What follows is a table of 14 crystals of space group P4/mmm with their entropy at 298 K and minimum optical phonon frequency, each value calculated with PET-OMAD-S in UPET.

```
crystal,entropy at 298 K (J/(K·mol of atoms)),min. optical phonon at Γ (cm⁻¹)
NbRhIr2,33.1,133.34
TaPd,37.3,123.82
NiCu2Hg,36.7,105.92
TiVC2,13.6,278.76
NbMo3,28.9,164.24
AlPt5P,35.7,66.66
TiRu6Mo,32.3,127.47
ScAlN2,15.6,191.36
TaNbW2,35.0,125.25
RhIr,32.1,177.67
ScInN2,20.5,155.08
Al2NiRh,26.1,152.66
AlCoCu2,27.0,179.98
CaPbS2,37.1,65.69
```

The minimum optical phonon frequency ranges from 65.69 cm⁻¹ for CaPbS2 up to 278.76 cm⁻¹ for TiVC2. The entropy at 298 K and the minimum optical phonon frequency broadly run against each other here, so that a higher entropy at 298 K usually comes with a lower minimum optical phonon frequency. Not every pair fits, though. RhIr has an entropy at 298 K of 32.1 J/(K·mol of atoms) and Al2NiRh one of 26.1 J/(K·mol of atoms), so RhIr is the one with the higher entropy at 298 K, and still its minimum optical phonon frequency of 177.67 cm⁻¹ is higher than the 152.66 cm⁻¹ of Al2NiRh. I also found TaPd and AlPt5P running the other way. The entropy at 298 K of TaPd is higher than that of AlPt5P, 37.3 J/(K·mol of atoms) versus 35.7 J/(K·mol of atoms), and yet the minimum optical phonon frequency of TaPd is higher, at 123.82 cm⁻¹ versus 66.66 cm⁻¹.